Computed maximum atomic spin moment, distance to the site's neighbours and change in volume per atom for point defects in crystals that contain magnesium

The maximum atomic spin moment, distance to the site's neighbours and change in volume per atom reported here for 19 point defects in crystals that contain magnesium are calculated values. They were obtained with VASP 6.6.1, using PBEsol.

```
crystal	crystal structure	defect	max. spin moment of an atom (μB)	mean distance to neighbours (Å)	change in volume (%)
MgZnSe2	R3m	7.14% P	0.215	2.44	-0.484
CaMgC2O6	R-3	B-doped, cell of 40 atoms	0.223	1.36	0.617
MgZnCdO3	Cm	16.7% Ag	0.304	2.18	-0.601
MgCdSeS	R3m	As-doped, cell of 28 atoms	0.274	2.61	1.170
MgZnGe2O6	R3	Au-doped, cell of 40 atoms	0.496	2.15	2.222
Mg5ZnO6	C2/m	10% Au	0.449	2.28	4.404
LaMg3	Fm-3m	Nd-doped, cell of 32 atoms	3.265	3.19	-0.280
MgZn4O5	R3m	6.67% N	0.420	1.99	0.603
Mg2TiO4	Imma	N-doped, cell of 28 atoms	0.496	2.07	1.026
Mg2HfSiO6	R3	Sb-doped, cell of 40 atoms	0.243	2.13	0.577
MgF2	rutile	6.25% O, −2.4% biaxial strain in the (001) plane	0.711	2.01	0.350
MgZn2CdO4	P3m1	Ni-doped, cell of 32 atoms	1.548	1.95	-0.294
MgCd3O4	Amm2	Ag-doped, cell of 32 atoms	0.303	2.22	0.602
Mg2GeO4	spinel	B-doped, cell of 56 atoms	0.171	1.54	-1.834
Mg2CdSe2S	Cmc2_1	25% As	0.292	2.61	-0.012
MgZnSiO4	Cm	Ga-doped, cell of 28 atoms	0.372	1.87	2.169
MgGeN2	P3m1	In-doped, +2% biaxial strain in the (0001) plane, cell of 36 atoms	0.258	2.06	0.883
MgZn5O6	C222	Cu-doped, cell of 24 atoms	0.552	1.98	-0.291
MgCdS2O8	Amm2	6.25% N	0.496	1.58	-1.696
```

Of the crystals listed, Nd-doped LaMg3 has the largest maximum atomic spin moment (3.265 μB) and B-doped Mg2GeO4 the smallest maximum atomic spin moment (0.171 μB). When the crystals are compared by maximum atomic spin moment, no consistent trend in the change in volume per atom is observed.